We ran PBE+D3(BJ) calculations in VASP for 14 crystals of space group P3m1 that contain sulfur. The table gives the resulting effective electron mass, effective hole mass and lattice parameter a for each of them.

| crystal | electron mass (mₑ) | hole mass (mₑ) | a (Å) |
|---|---|---|---|
| AlGaTl2Se3S | 0.1 | 0.12 | 3.8760 |
| Zn4Te2SeS | 0.1 | 0.23 | 4.1016 |
| Ga6In2Se5S3 | 0.1 | 0.26 | 3.7672 |
| ZnCdSeS | 0.1 | 0.27 | 4.0265 |
| HfSeS | 0.5 | 0.29 | 3.6559 |
| MgPbSeS | 0.2 | 0.31 | 4.0709 |
| Al8Te3Se3S2 | 0.5 | 0.32 | 3.8128 |
| MgZn3Se2S2 | 0.2 | 0.35 | 3.9468 |
| GeSnSeS3 | 0.4 | 0.63 | 3.5844 |
| TiSnS4 | 0.8 | 0.75 | 3.5293 |
| MoSeS | 0.6 | 0.83 | 3.2111 |
| Mo4SeS7 | 0.6 | 0.94 | 3.1634 |
| Mo2TeSeS2 | 0.6 | 0.99 | 3.2609 |
| Pt2Sn2SeS7 | 0.4 | 1.26 | 3.6341 |

Of all crystals here, Mo4SeS7 comes out with the smallest lattice parameter a, 3.1634 Å. At the other end is Zn4Te2SeS, with 4.1016 Å. Crystals with a larger lattice parameter a mostly have a smaller effective electron mass. An exception: MgPbSeS has a lattice parameter a of 4.0709 Å and AlGaTl2Se3S one of 3.8760 Å, so the lattice parameter a of MgPbSeS is larger. Even so, the effective electron mass of MgPbSeS (0.2 mₑ) is larger than that of AlGaTl2Se3S (0.1 mₑ). Splitting the table helps here: the 3 crystals that contain molybdenum have an average lattice parameter a of 3.2118 Å, the other crystals one of 3.8187 Å.